### Results for crystals that contain aluminium: density, formation energy, effective electron mass and mean nearest-neighbour distance

Calculations with r2SCAN in VASP were made for 12 crystals that contain aluminium, and the density, formation energy, effective electron mass and mean nearest-neighbour distance obtained from them are listed below.

| crystal | density (g/cm³) | formation energy (eV/atom) | electron mass (mₑ) | mean nearest-neighbour distance (Å) |
|---|---|---|---|---|
| Al2GaAg3Se6 (C2) | 5.2 | -0.6380 | 0.14 | 2.472 |
| Sc4Al3N7 (R3m) | 4.2 | -1.8170 | 0.40 | 2.143 |
| AlInAg2Te4 (I-4) | 5.6 | -0.4076 | 0.11 | 2.699 |
| AlInB2N4 (Cm) | 4.5 | -0.7204 | 0.32 | 1.613 |
| Al3GaCd2S8 (C2) | 3.3 | -1.0892 | 0.27 | 2.299 |
| Sc3AlInN5 (Imm2) | 5.2 | -1.5128 | 0.37 | 2.182 |
| La2ScAlSe6 (Fm-3m) | 5.5 | -1.5917 | 0.61 | 2.668 |
| AlIn3O6 (Cm) | 6.4 | -2.0863 | 0.23 | 1.993 |
| LaAlCu2O4 (C2/m) | 5.4 | -2.2358 | 0.55 | 1.899 |
| AlGa7N8 (Cm) | 5.8 | -0.8041 | 0.20 | 1.933 |
| Al2GaSb3 (Imm2) | 4.6 | -0.2448 | 0.17 | 2.666 |
| AlCl3 (ReO3 type) | 2.2 | -1.4476 | 0.25 | 2.322 |

Of all the crystals listed, La2ScAlSe6 had the largest effective electron mass and AlInAg2Te4 the smallest. Crystals with a higher formation energy tended to have a smaller effective electron mass. An exception was found in AlInB2N4 and AlIn3O6. Although the formation energy was higher for AlInB2N4 (-0.7204 eV/atom) than for AlIn3O6 (-2.0863 eV/atom), the effective electron mass of AlInB2N4 was larger: 0.32 mₑ against 0.23 mₑ. The mean effective electron mass was 0.46 mₑ for the 3 crystals that contain scandium and 0.25 mₑ for the others.

These calculations said nothing about whether all the crystals could actually be made, and several existed only on paper.